Below are 10 point defects in crystals that contain mercury. Their distance to the site's neighbours and density of states near the Fermi level were calculated with PBEsol. The program was VASP.

| crystal | crystal structure | defect | mean distance to neighbours (Å) | DOS within 0.4 eV of the Fermi level (states/eV per atom) |
|---|---|---|---|---|
| BaHgPb | C2/m | 25% Sr | 3.82 | 0.358 |
| CaHgGeSb2 | P-6m2 | Na-doped, cell of 30 atoms | 3.57 | 0.493 |
| ZrHg3 | Cu3Au type | Zn-doped, cell of 32 atoms | 3.09 | 0.657 |
| PrCdHg2 | Heusler | 25% Al | 3.07 | 1.685 |
| TaHg3 | Cu3Au type | 8.33% Pb | 3.06 | 0.360 |
| LiHg | CsCl type | Y-doped, cell of 32 atoms | 3.01 | 0.342 |
| Li4NiHg2Sn | R3m | Co-doped, cell of 32 atoms | 2.66 | 0.395 |
| Hg4Pt | Im-3m | Ni-doped, cell of 25 atoms | 2.62 | 0.212 |
| Ba2CuHgO4 | P4/mmm | La-doped, cell of 32 atoms | 2.58 | 0.165 |
| Mg2ZnHgO4 | Pmmm | 12.5% Sb, +1% biaxial strain in the (100) plane | 2.37 | 0.045 |

- Crystals with a higher density of states near the Fermi level mostly have a larger distance to the site's neighbours as well.
- Not every pair follows the trend. For PrCdHg2 with 25% Al, the density of states near the Fermi level is 1.685 states/eV per atom and the distance to the site's neighbours is 3.07 Å. For BaHgPb with 25% Sr, they are 0.358 states/eV per atom and 3.82 Å. So PrCdHg2 with 25% Al has the higher density of states near the Fermi level but the smaller distance to the site's neighbours.
- No crystal in the table has a distance to the site's neighbours above that of BaHgPb with 25% Sr, which is 3.82 Å. No crystal has one below that of Mg2ZnHgO4 with 12.5% Sb, which is 2.37 Å.